Here we look at 13 crystals of space group R-3m. For each one, the elastic constant C13, volume per atom and elastic constant C12 were calculated with PET-OMAD-S, using UPET 0.3.1.

\begin{tabular}{lrrr}
\hline
crystal & C13 (GPa) & volume per atom (Å³) & C12 (GPa) \\
\hline
V2AlC & 94.58 & 11.80 & 93.13 \\
Mg6AsP3 & 32.53 & 21.80 & 30.32 \\
ZrSn3S8 & 17.01 & 22.97 & 23.53 \\
Bi4Te3 & 30.82 & 33.57 & 19.95 \\
MgPb3S4 & 48.73 & 23.55 & 35.98 \\
ZrTi4N5 & 184.35 & 9.77 & 144.57 \\
CaPb3Se2S2 & 41.28 & 26.42 & 27.28 \\
CsLuS2 & 26.54 & 26.87 & 23.98 \\
GaInO2 & 47.61 & 12.75 & 86.45 \\
MgGeN2 & 36.03 & 9.46 & 115.69 \\
Zn3In2 & 39.27 & 19.95 & 44.22 \\
CuAg3Ru4 & 118.38 & 14.29 & 216.24 \\
Ca2NCl & 32.61 & 18.42 & 34.26 \\
\hline
\end{tabular}

The volume per atom ranges from 9.46 Å³ for MgGeN2 up to 33.57 Å³ for Bi4Te3. There is a tendency here: the larger the volume per atom, the lower the elastic constant C12. It does not hold for every pair.

Compared with Mg6AsP3, MgPb3S4 has the larger volume per atom (23.55 Å³ against 21.80 Å³), yet its elastic constant C12 of 35.98 GPa is higher than the 30.32 GPa of Mg6AsP3. The mean volume per atom is 12.55 Å³ for the 3 crystals that contain nitrogen, and 21.40 Å³ for those that do not.